## Crystals of space group P-6m2 compared by effective electron mass and bulk modulus

Values: effective electron mass and bulk modulus of 17 crystals of space group P-6m2, obtained from PBEsol calculations run in GPAW. Unlike the other columns, the mean atomic mass is fixed by the formula.

| crystal | electron mass (mₑ) | bulk modulus (GPa) | mean atomic mass (u) |
|---|---|---|---|
| Tl3Br2Cl | 0.237 | 21.5 | 135 |
| CsBa2AsBr2 | 0.284 | 22.6 | 107 |
| CsSr2AsI2 | 0.259 | 23.0 | 106 |
| KSr2AsI2 | 0.221 | 23.9 | 91 |
| Na3Li3Sb2 | 0.123 | 24.6 | 42 |
| CsSr2AsCl2 | 0.258 | 26.4 | 76 |
| BaLiBi | 0.065 | 28.9 | 118 |
| Mg2BrCl3 | 0.362 | 35.7 | 39 |
| K2Be2SbAs | 0.453 | 37.2 | 49 |
| KHfPBr2 | 1.270 | 40.8 | 82 |
| SrLiAs | 0.767 | 40.9 | 56 |
| SiGe | 0.307 | 81.8 | 50 |
| CaPbO2 | 1.016 | 101.8 | 70 |
| CuAgBi2O4 | 0.407 | 102.4 | 82 |
| Y2CuAgO4 | 0.760 | 122.8 | 52 |
| La2LuScO6 | 1.009 | 143.9 | 59 |
| LuY2ScO6 | 0.929 | 156.8 | 49 |

In most pairs of crystals, the one with the higher bulk modulus also has the larger effective electron mass. Compare BaLiBi and CsBa2AsBr2: the bulk modulus is 28.9 GPa against 22.6 GPa, so higher for BaLiBi, but the effective electron mass of BaLiBi, 0.065 mₑ, is smaller than the 0.284 mₑ of CsBa2AsBr2.

For the 5 crystals that contain oxygen, the bulk modulus averages 125.5 GPa. For the others it averages 33.9 GPa. With bulk modulus 40.8 GPa for KHfPBr2 and 40.9 GPa for SrLiAs, the two are close, yet their effective electron masses differ clearly: 1.270 mₑ against 0.767 mₑ. Not all of these crystals need be makeable: such calculations do not show this, and some exist only on paper.